## Calculated maximum gap near the Fermi level and maximum atomic spin moment for point defects in crystals that contain silicon

Recorded below are the maximum gap near the Fermi level and maximum atomic spin moment of 7 point defects in crystals that contain silicon. Every value was calculated with BLYP using SIESTA. Before these calculations, all structures were relaxed with PBEsol.

```
crystal	crystal structure	defect	max. gap near the Fermi level (eV)	max. spin moment of an atom (μB)
SnSiO4	P2_1	P-doped, cell of 24 atoms	1.1	0.74
Si2N2O	Cmc2_1	Sb-doped, cell of 30 atoms	2.4	0.30
HfSi2GeO8	I-4	Si vacancy (site 1 of 2), cell of 23 atoms	2.6	0.69
Li2TiSiO5	P4/nmm	Li-on-Ti antisite, cell of 36 atoms	3.0	1.23
HfSiO4	I4_1/amd	Nb-doped, cell of 36 atoms	3.3	0.75
Si3N4	P6_3/m	Si vacancy, cell of 27 atoms	3.6	0.82
Mg2SiO4	spinel	In-doped, cell of 28 atoms	3.9	0.18
```

In-doped Mg2SiO4 shows the largest maximum gap near the Fermi level in the table (3.9 eV), P-doped SnSiO4 the smallest (1.1 eV). Between maximum atomic spin moment and maximum gap near the Fermi level the table reveals no consistent trend. With nearly equal maximum atomic spin moment, 0.74 μB for P-doped SnSiO4 and 0.75 μB for Nb-doped HfSiO4, the two crystals differ clearly in maximum gap near the Fermi level: 1.1 eV against 3.3 eV.